For 6 films with (11-20) faces that contain nitrogen, work function and density of states near the Fermi level were calculated with r2SCAN+SOC in the unnamed plane-wave code. The table sums up what came out. We did not relax the structures in this step. That had already been done with r2SCAN.

\begin{tabular}{lrrrr}
\hline
crystal & crystal structure & film & work function (eV) & DOS within 0.2 eV of the Fermi level (states/eV per atom) \\
\hline
YZrN2(11-20) & R-3m & 13.2 Å & 2.29 & 0.340 \\
Zr3NbC2N2(11-20) & R-3m & 6.4 Å & 3.22 & 0.450 \\
Hf2AlN(11-20) & P6\_3/mmc & 7.9 Å & 3.29 & 0.515 \\
NbN(11-20) & WC type & 8.8 Å & 4.13 & 0.537 \\
Ta2N(11-20) & P-31m & 10.5 Å & 3.92 & 0.546 \\
NbWCN(11-20) & P3m1 & 5.8 Å & 4.35 & 0.568 \\
\hline
\end{tabular}

In most cases a higher density of states near the Fermi level goes along with a larger work function. Compare Ta2N(11-20) with NbN(11-20): Ta2N(11-20) has the higher density of states near the Fermi level, 0.546 states/eV per atom against 0.537 states/eV per atom, and still its work function is smaller, 3.92 eV against 4.13 eV.